Calculated volume per atom and density for crystals of space group P6_3mc

This entry gives volume per atom and density for 9 crystals of space group P6_3mc. The values come from MACE-MPA-0 calculations in MACE 0.3.16. Unlike the other columns, the mean atomic mass is derived from the formula.

| crystal | mean atomic mass (u) | volume per atom (Å³) | density (g/cm³) |
|---|---|---|---|
| La7Pt3 | 155.76 | 31.061 | 8.327 |
| Ti2TaSiC2 | 54.80 | 12.201 | 7.458 |
| La7Pd3 | 129.16 | 31.055 | 6.906 |
| La7Ni3 | 114.84 | 28.579 | 6.673 |
| BaNiO3 | 48.80 | 13.677 | 5.925 |
| AlGaInAs3 | 72.72 | 25.548 | 4.726 |
| SrSnS3 | 60.50 | 26.498 | 3.792 |
| CuSeCN | 42.13 | 19.816 | 3.531 |
| NaMgP | 26.09 | 24.886 | 1.741 |

The largest volume per atom is that of La7Pt3, at 31.061 Å³. The smallest volume per atom is that of Ti2TaSiC2, at 12.201 Å³. There is a tendency here. Crystals with a larger volume per atom usually have a higher mean atomic mass. NaMgP goes against this: its volume per atom is larger than that of Ti2TaSiC2 (24.886 Å³ against 12.201 Å³), yet its mean atomic mass is lower (26.09 u against 54.80 u). For La7Ni3 28.579 Å³, La7Pd3 31.055 Å³, La7Pt3 31.061 Å³, only one element differs, going down its group. Each step raises the volume per atom. The 3 crystals that contain lanthanum have a mean volume per atom of 30.232 Å³. The others have a mean volume per atom of 20.438 Å³.